Results for point defects in crystals that contain cadmium: maximum gap near the Fermi level and distance to the site's neighbours

The table below lists the maximum gap near the Fermi level and distance to the site's neighbours of 17 point defects in crystals that contain cadmium, which I calculated with r2SCAN in the unnamed plane-wave code.

```
crystal        crystal structure                                                              defect  max. gap near the Fermi level (eV)  mean distance to neighbours (Å)
CdCN2                       R-3m                                                            6.25% Ga                                2.49                            2.105
Mg2CdSe3                      Cc                                           P-doped, cell of 36 atoms                                1.65                            2.557
CdSnO3                       R-3                                           F-doped, cell of 40 atoms                                1.59                            2.282
CdSiP2                     I-42d                                                               25% B                                1.40                            2.017
MgCd2Se3                  Cmc2_1                                          In-doped, cell of 24 atoms                                1.31                            2.718
Mg2ZnCd2HgTe6                 C2                                                              25% In                                1.06                            2.941
ZnCd4Te4Se                 I-4m2                                          Ga-doped, cell of 50 atoms                                0.95                            2.740
ZnCd3Te2S2                  Cmm2                                          Cu-doped, cell of 32 atoms                                0.90                            2.460
CdTe                    wurtzite                                                            5.56% Ge                                0.89                            2.646
Zn2CdHgSe2S2                  Pm                                          In-doped, cell of 32 atoms                                0.87                            2.592
CdSnP2                     I-42d                                          Ge-doped, cell of 40 atoms                                0.82                            2.355
MgCdPI                      P3m1  As-doped, −1% biaxial strain in the (0001) plane, cell of 36 atoms                                0.76                            2.544
CdS                    rock salt                                          Gd-doped, cell of 32 atoms                                0.74                            2.765
CdAg2SnSe2S2                Fmm2                                                              25% Zn                                0.74                            2.428
CdHgS2                    Pna2_1                                          Cu-doped, cell of 32 atoms                                0.65                            2.308
GaCdSbSe                     R3m                                                              25% Ag                                0.59                            2.656
Zn3CdO4                     P3m1                                                            4.17% Al                                0.23                            1.807
```

I find the largest distance to the site's neighbours for Mg2ZnCd2HgTe6 with 25% In, at 2.941 Å, and the smallest for Zn3CdO4 with 4.17% Al, at 1.807 Å. A plot of maximum gap near the Fermi level against distance to the site's neighbours for these crystals would show no clear trend. Splitting the table into the 4 crystals that contain tellurium and the rest, I find mean values of distance to the site's neighbours of 2.697 Å and 2.395 Å. I would single out F-doped CdSnO3 and Cu-doped CdHgS2: close in distance to the site's neighbours (2.282 Å, 2.308 Å), clearly apart in maximum gap near the Fermi level (1.59 eV, 0.65 eV).